This page collects calculated defect formation energy and outward shift of the neighbours for 11 point defects in crystals that contain aluminium. The calculations were carried out in MACE 0.3.16 at the MACE-MPA-0 level.

```
crystal     crystal structure                                               defect  defect formation energy (eV)  mean outward shift of neighbours (Å)
Al2CdS4                spinel                         Al vacancy, cell of 27 atoms                          4.79                                  0.22
Al2SbAs                   R3m                         Sb vacancy, cell of 27 atoms                          2.42                                 -0.41
Hf4AlN3              P6_3/mmc     Al-on-N antisite (site 1 of 2), cell of 48 atoms                          6.53                                  0.28
AlBSb2                    R3m                         Al vacancy, cell of 27 atoms                          0.26                                 -0.30
AlGa3In2N6               P3m1            N vacancy (site 2 of 6), cell of 35 atoms                          2.46                                 -0.08
Al2Pd3                 I4/mmm          Pd vacancy (14-fold site), cell of 24 atoms                          0.43                                 -0.03
AlIn3SbAs3                R3m                  Al-on-Sb antisite, cell of 32 atoms                          1.11                                 -0.14
AlGaO3                   C2/m  O vacancy (next to 3 Al and 1 Ga), cell of 29 atoms                          5.90                                  0.01
ScAl3Ga4N8                 Pm           Al vacancy (site 3 of 3), cell of 31 atoms                          8.19                                  0.32
Al2GaInN4                 I-4                  In-on-Ga antisite, cell of 32 atoms                          1.32                                  0.14
Al5CuWMo               P4/mmm                   Al-on-W antisite, cell of 32 atoms                          0.56                                  0.01
```

For the Al vacancy in ScAl3Ga4N8, a defect formation energy of 8.19 eV is calculated, which is the highest in the table. The lowest defect formation energy is that of the Al vacancy in AlBSb2, 0.26 eV. In general, the outward shift of the neighbours is larger where the defect formation energy is higher. An exception is found for the Sb vacancy in Al2SbAs and the Pd vacancy in Al2Pd3: the defect formation energy of the Sb vacancy in Al2SbAs is higher (2.42 eV against 0.43 eV), yet its outward shift of the neighbours is smaller (-0.41 Å against -0.03 Å). The Sb vacancy in Al2SbAs and the N vacancy in AlGa3In2N6 have nearly the same defect formation energy (2.42 eV and 2.46 eV) but clearly different outward shift of the neighbours values (-0.41 Å and -0.08 Å). A mean defect formation energy of 1.26 eV is found for the 3 crystals that contain antimony, compared with 3.77 eV for the rest.